### Tabulated density, formation energy and minimum optical phonon frequency for crystals that contain aluminium

Collected below are the density, formation energy and minimum optical phonon frequency of 10 crystals that contain aluminium, obtained from r2SCAN+D3(BJ) calculations carried out with GPAW.

```
crystal,density (g/cm³),formation energy (eV/atom),min. optical phonon at Γ (cm⁻¹)
LiAlS2 (P3m1),2.095,-1.3791,90.14
Al2SeS (P-6m2),2.942,-0.9290,24.20
Al2SeS (P-3m1),2.937,-0.9288,23.41
Al2SeS (R3m),2.939,-0.9285,79.49
Al4Se3S (P3m1),3.245,-0.8688,21.94
AlSe (C2/m),3.356,-0.7558,115.80
AlPS4 (I222),2.131,-0.7514,68.84
Al2AsP (R3m),3.094,-0.6622,94.78
Al2TeSe (P6_3mc),3.855,-0.5907,18.55
Al3BAs2P2 (P3m1),3.268,-0.4017,70.89
```

The minimum optical phonon frequency ranges from 18.55 cm⁻¹ for Al2TeSe to 115.80 cm⁻¹ for AlSe. Ordering the crystals by minimum optical phonon frequency does not bring any clear order into their values of density. The 6 crystals that contain selenium have a mean minimum optical phonon frequency of 47.23 cm⁻¹, compared with 81.16 cm⁻¹ for the rest.